**Computed Young's modulus and Poisson's ratio of crystals that contain sodium**

The table lists 9 crystals that contain sodium with their Young's modulus and Poisson's ratio. All values were calculated with PET-OMAD-S in UPET 0.3.1.

| crystal | structure | Young's modulus (GPa) | Poisson's ratio |
|---|---|---|---|
| KNaAl2Ge2 | P4mm | 38.8 | 0.23 |
| Na2LiY3S6 | C2/m | 70.0 | 0.25 |
| Na4Br3Cl | Pm-3m | 32.2 | 0.25 |
| KNa3Mg4Sb4 | I4mm | 34.8 | 0.27 |
| Na6ZnGe2 | C2/m | 23.3 | 0.30 |
| KNa3Ag8S6 | Cm | 37.5 | 0.34 |
| KNaAg4S3 | Cm | 33.5 | 0.35 |
| Na3SbSe4 | I-43m | 18.8 | 0.35 |
| Na2Pd3Se4 | Fddd | 22.5 | 0.36 |

Among these crystals, the Poisson's ratio of Na2Pd3Se4 is highest, namely 0.36. That of KNaAl2Ge2 is lowest, namely 0.23. Crystals with a higher Poisson's ratio tend to have a lower Young's modulus. The rule is not strict. Not every pair follows this. KNa3Ag8S6 has a Poisson's ratio of 0.34, and Na4Br3Cl one of 0.25. The Young's modulus of KNa3Ag8S6 is higher, however, at 37.5 GPa compared with 32.2 GPa.